# The density, net spin moment per atom and volume per atom of crystals of space group R32 that contain oxygen as calculated

I used the unnamed code with PBEsol to calculate the density, net spin moment per atom and volume per atom of 10 crystals of space group R32 that contain oxygen. The table collects the results. Unlike the other columns, the mean atomic mass comes from the formula, not from the calculations.

```
crystal,mean atomic mass (u),density (g/cm³),net moment per atom (μB),volume per atom (Å³)
BaLaFe2O6,48,7.06,0.65,11.38
SrLaFe2O6,43,6.58,0.63,10.95
CrBiO3,62,8.12,0.60,12.64
LaFe2BiO6,56,8.29,0.58,11.12
LaLuFe2O6,52,8.06,0.58,10.74
LaAl2RuO6,39,6.23,0.50,10.39
NdAl2BO6,31,5.23,0.30,9.68
CuSnO3,46,6.80,0.20,11.25
Ba6Ni5O15,52,6.39,0.08,13.57
MnZnO3,34,5.85,0.00,9.55
```

The density of LaFe2BiO6, 8.29 g/cm³, is the highest in the table, and that of NdAl2BO6, 5.23 g/cm³, is the lowest. As a rule, the density and the mean atomic mass rise together in this table, though not in every case. I note CuSnO3 and Ba6Ni5O15 as one departure from the rule. The density of CuSnO3 (6.80 g/cm³) is higher than that of Ba6Ni5O15 (6.39 g/cm³), and still its mean atomic mass, 46 u, is lower than 52 u. Because the atoms of Ba6Ni5O15 occupy 13.57 Å³ each and those of CuSnO3 occupy 11.25 Å³, Ba6Ni5O15 ends up less dense, even with the larger mean atomic mass. The 4 crystals that contain iron have a mean density of 7.50 g/cm³, the others one of 6.44 g/cm³.